Formation energy and volume per atom in a set of crystals that contain silicon

This table holds calculated formation energy and volume per atom for 13 crystals that contain silicon. The method was PBE, run in VASP. One column is different: the mean atomic mass is taken from the formula, not from the calculations.

```
crystal,structure,mean atomic mass (u),formation energy (eV/atom),volume per atom (Å³)
Ta6AlSi,Pm-3,142.6,-0.18,17.23
Er3Mn4Si4,Immm,75.8,-0.52,16.61
Sc2CoSi2,C2/m,41.0,-0.84,16.16
HfTiSi4,Amm2,56.4,-0.56,15.38
Fe8Pt4SiSn4,I4/m,101.8,-0.12,15.34
CoPt2Si6,P-3m1,68.6,-0.45,15.12
CoPtSi4,R-3m,61.1,-0.46,14.49
Zr2Ni3Si2Ge2,Cmce,62.2,-0.67,14.40
Ti2NbNiSi8,Pmm2,39.3,-0.34,14.19
CoNiRu2Si8,C2/m,45.4,-0.37,14.01
CoNi2RuSi8,P4/mmm,41.8,-0.39,13.67
Si5C7,P3m1,18.7,0.43,10.13
SiGeO4,I-4m2,27.5,-2.04,9.84
```

Compare the mean atomic mass with the volume per atom. In most cases the crystal whose mean atomic mass is higher also has the larger volume per atom. Compare Zr2Ni3Si2Ge2 and Sc2CoSi2. Zr2Ni3Si2Ge2 has the higher mean atomic mass, 62.2 u against 41.0 u. But its volume per atom, 14.40 Å³, is smaller than the 16.16 Å³ of Sc2CoSi2. Ta6AlSi has the largest volume per atom in the table, at 17.23 Å³. SiGeO4 has the smallest volume per atom, at 9.84 Å³.